## Table: maximum zone-centre phonon frequency without LO shift, Fermi velocity, density and volume per atom of crystals that contain gallium

The table below lists the maximum zone-centre phonon frequency without LO shift, Fermi velocity, density and volume per atom of 19 crystals that contain gallium, calculated with PBEsol in GPAW.

```
crystal,"max. phonon at Γ, no LO shift (cm⁻¹)",mean Fermi velocity (×10⁵ m/s),density (g/cm³),volume per atom (Å³)
AlGaCo (half-Heusler),298.8,5.62,5.8,14.7
LiGa2Au (Heusler),297.5,10.50,9.1,15.7
GaInPt (half-Heusler),162.4,10.84,10.8,19.5
GaAgTeSe (P3m1),172.0,6.50,7.3,21.9
LaGa3 (Cu3Au type),175.8,5.84,6.8,21.2
ScGaAg2 (Heusler),219.9,6.40,8.0,17.1
Ga2FePt (P4/mmm),259.5,4.79,12.3,13.1
LiGaAg2 (Heusler),358.3,12.34,7.9,15.3
Ga2Cu (P4/mmm),245.7,10.71,7.4,15.2
AlGaIrRu (P4mm),363.0,5.51,12.1,13.4
KZn2Ga (F-43m),204.6,7.79,4.9,20.5
Ga2PdPt (P4/mmm),201.9,8.36,12.5,14.6
LiGaPd2 (Heusler),424.6,6.32,9.0,13.4
LiGaAgPt (F-43m),360.3,10.04,10.6,14.8
Li2GaRh (F-43m),442.0,7.79,5.9,13.1
AlGaAu (half-Heusler),239.3,11.59,8.9,18.3
Ti2AlGa (Cmmm),346.6,3.28,5.2,15.5
Na2GaIn (F-43m),188.7,7.61,4.3,22.1
GaIn (CsCl type),106.5,14.47,7.0,21.7
```

The maximum zone-centre phonon frequency without LO shift and the volume per atom broadly move in opposite directions. A crystal with a higher maximum zone-centre phonon frequency without LO shift will usually have a smaller volume per atom, though not always. The trend does not hold everywhere. Compare LiGa2Au and Ga2PdPt, with a maximum zone-centre phonon frequency without LO shift of 297.5 cm⁻¹ and 201.9 cm⁻¹ respectively. Although LiGa2Au has the higher maximum zone-centre phonon frequency without LO shift, its volume per atom of 15.7 Å³ is larger than the 14.6 Å³ found for Ga2PdPt. Although the maximum zone-centre phonon frequency without LO shift of KZn2Ga (204.6 cm⁻¹) is almost equal to that of Ga2PdPt (201.9 cm⁻¹), their volumes per atom differ clearly, at 20.5 Å³ and 14.6 Å³.